**Table of distance to the site's neighbours, density of states near the Fermi level and change in volume per atom for point defects in crystals that contain niobium**

This table gives distance to the site's neighbours, density of states near the Fermi level and change in volume per atom for 11 point defects in crystals that contain niobium. They were computed in the unnamed code at the HSE06 level.

```json
[
  {"crystal": "NbC", "crystal structure": "rock salt", "defect": "S-doped, cell of 54 atoms", "mean distance to neighbours (Å)": 2.444, "DOS within 0.4 eV of the Fermi level (states/eV per atom)": 0.3, "change in volume (%)": 1.69},
  {"crystal": "NbRu3", "crystal structure": "Cu3Au type", "defect": "25% Zr", "mean distance to neighbours (Å)": 2.796, "DOS within 0.4 eV of the Fermi level (states/eV per atom)": 0.8, "change in volume (%)": 1.54},
  {"crystal": "Nb5Si3", "crystal structure": "P6_3/mcm", "defect": "10% Hf", "mean distance to neighbours (Å)": 2.684, "DOS within 0.4 eV of the Fermi level (states/eV per atom)": 0.6, "change in volume (%)": 1.38},
  {"crystal": "NbAl3", "crystal structure": "I4/mmm", "defect": "Cd-doped, cell of 36 atoms", "mean distance to neighbours (Å)": 2.857, "DOS within 0.4 eV of the Fermi level (states/eV per atom)": 0.2, "change in volume (%)": 1.04},
  {"crystal": "Nb3Ir", "crystal structure": "Pm-3n", "defect": "12.5% Pt", "mean distance to neighbours (Å)": 2.888, "DOS within 0.4 eV of the Fermi level (states/eV per atom)": 0.5, "change in volume (%)": 0.16},
  {"crystal": "Nb3Au2", "crystal structure": "I4/mmm", "defect": "Ag-doped, cell of 25 atoms", "mean distance to neighbours (Å)": 3.031, "DOS within 0.4 eV of the Fermi level (states/eV per atom)": 0.5, "change in volume (%)": 0.02},
  {"crystal": "NbAlRu2", "crystal structure": "Heusler", "defect": "Ge-doped, cell of 32 atoms", "mean distance to neighbours (Å)": 2.651, "DOS within 0.4 eV of the Fermi level (states/eV per atom)": 0.2, "change in volume (%)": -0.21},
  {"crystal": "NbN", "crystal structure": "WC type", "defect": "12.5% Zn", "mean distance to neighbours (Å)": 2.266, "DOS within 0.4 eV of the Fermi level (states/eV per atom)": 0.3, "change in volume (%)": -0.37},
  {"crystal": "Nb3Pt", "crystal structure": "Pm-3n", "defect": "Cu-doped, cell of 32 atoms", "mean distance to neighbours (Å)": 2.833, "DOS within 0.4 eV of the Fermi level (states/eV per atom)": 0.8, "change in volume (%)": -0.43},
  {"crystal": "TaNb2SiC4", "crystal structure": "P3m1", "defect": "N-doped, cell of 32 atoms", "mean distance to neighbours (Å)": 2.009, "DOS within 0.4 eV of the Fermi level (states/eV per atom)": 0.3, "change in volume (%)": -0.51},
  {"crystal": "Nb4Sn3", "crystal structure": "I4/mmm", "defect": "Ga-doped, cell of 35 atoms", "mean distance to neighbours (Å)": 3.131, "DOS within 0.4 eV of the Fermi level (states/eV per atom)": 0.4, "change in volume (%)": -0.79}
]
```

Within this table, the change in volume per atom does not follow the density of states near the Fermi level in any clear way. At 1.69 %, the change in volume per atom of S-doped NbC is the largest in the table. The smallest is that of Ga-doped Nb4Sn3, at -0.79 %.